In this example, the unnamed code and LDA were used to calculate the mean nearest-neighbour distance, density and formation energy for 12 crystals of four elements, and the results are collected in the table below. Only the mean atomic mass is not calculated here. It is simply derived from the formula of each crystal.

```
crystal	structure	mean atomic mass (u)	mean nearest-neighbour distance (Å)	density (g/cm³)	formation energy (eV/atom)
ScAlGa2O6	R3	30.7	1.91	5.3	-2.8901
SrLaCuO4	I4mm	50.6	2.07	6.7	-2.5798
ScAlGa2S6	R3	40.4	2.37	3.7	-1.1269
Zr2HfWI12	R-3m	129.2	2.74	5.0	-0.7548
PdPtSiGe	Pm	100.6	2.44	11.1	-0.6015
ZrTi2VSi4	Pmmm	43.8	2.55	5.1	-0.5257
MgZn3Sn2Se6	P31m	77.6	2.49	5.0	-0.5073
CdPbSeS	I-4m2	107.7	2.80	7.7	-0.4864
Mg3Hg5Te6Se2	R3m	125.0	2.72	6.6	-0.4291
Hf3W3C5N	P31m	96.8	2.20	14.6	-0.4002
Pd2Pt2SiGe	P-6m2	117.3	2.53	13.8	-0.3784
Si2Ge2Sn3Pb	Fmm2	95.6	2.54	5.8	0.1721
```

As a general pattern, the mean nearest-neighbour distance tends to be larger where the mean atomic mass is higher. Some crystals may not follow it. Not every pair follows it. Compare PdPtSiGe and ZrTi2VSi4: the mean atomic mass of PdPtSiGe is 100.6 u, that of ZrTi2VSi4 is 43.8 u, but for the mean nearest-neighbour distance we find 2.44 Å for PdPtSiGe and 2.55 Å for ZrTi2VSi4, so the mean nearest-neighbour distance of PdPtSiGe is smaller. A second exception appears when we compare SrLaCuO4 with ScAlGa2S6. Of the two, SrLaCuO4 has the higher mean atomic mass (50.6 u against 40.4 u), yet its mean nearest-neighbour distance is smaller than that of ScAlGa2S6 (2.07 Å against 2.37 Å). Among these crystals, CdPbSeS has the largest mean nearest-neighbour distance (2.80 Å). The smallest value, 1.91 Å, is found for ScAlGa2O6.